### Densities of states near the Fermi level calculated for crystals of three elements

For 8 crystals of three elements, the densities of states near the Fermi level were obtained from PBE calculations carried out in VASP 6.6.1, and the results are compiled below. Prior to these calculations, all structures were relaxed with PBEsol. The mean atomic mass is not a calculated result but follows directly from the chemical formula.

```
crystal          DOS within 0.2 eV of the Fermi level (states/eV per atom)  mean atomic mass (u)
In2Co3S2 (R-3m)                                                       0.70                  67.2
CoRuSi2 (P2_1)                                                        0.47                  54.0
Ta2MoSi6 (C222)                                                       0.31                  69.6
LiAg5Ge2 (Pm)                                                         0.27                  86.4
BaNiS2 (P4/nmm)                                                       0.49                  65.0
TiRuS4 (Cmmm)                                                         0.62                  46.2
ReWS6 (P4/m)                                                          0.36                  70.3
TiGeSb (P4/nmm)                                                       0.45                  80.8
```

- In most cases, the density of states near the Fermi level is lower where the mean atomic mass is higher.
- This tendency is not followed by In2Co3S2 and CoRuSi2. Although the mean atomic mass of In2Co3S2 is higher (67.2 u against 54.0 u), its density of states near the Fermi level of 0.70 states/eV per atom is higher than the 0.47 states/eV per atom of CoRuSi2.
- For the 4 crystals that contain sulfur, the density of states near the Fermi level averages 0.54 states/eV per atom, against 0.38 states/eV per atom for all other entries.